### Summary of distance to the site's neighbours and change in volume per atom for point defects in crystals that contain indium

The table below lists the distance to the site's neighbours and change in volume per atom of 9 point defects in crystals that contain indium. All values were calculated with WC in SIESTA 5.4.2.

| crystal | crystal structure | defect | mean distance to neighbours (Å) | change in volume (%) |
|---|---|---|---|---|
| InBSbN | P3m1 | 25% Si, −1.2% biaxial strain in the (0001) plane | 1.9582 | 4.130 |
| InAs | zinc blende | Te-doped, cell of 32 atoms | 2.8302 | 2.131 |
| InCuTe2 | I-42d | 25% Bi | 2.7608 | 1.529 |
| GaInCu2Se4 | I-4 | Ge-doped, cell of 32 atoms | 2.5870 | 0.969 |
| LaInPt | P-62m | 11.1% Pb | 3.2522 | 0.542 |
| InSb | zinc blende | Ti-doped, cell of 32 atoms | 2.7071 | −0.744 |
| GaInO3 | P6_3/mmc | 16.7% Ge | 1.9959 | −1.032 |
| AlIn3SbAsP2 | Pm | 8.33% Zn | 2.4905 | −2.104 |
| InBi | P4/nmm | 25% Sn | 3.2235 | −3.324 |

The distance to the site's neighbours does not follow the change in volume per atom in any clear way across this set. The 3 crystals that contain antimony have a mean distance to the site's neighbours of 2.3853 Å. For the others, the mean is 2.7749 Å.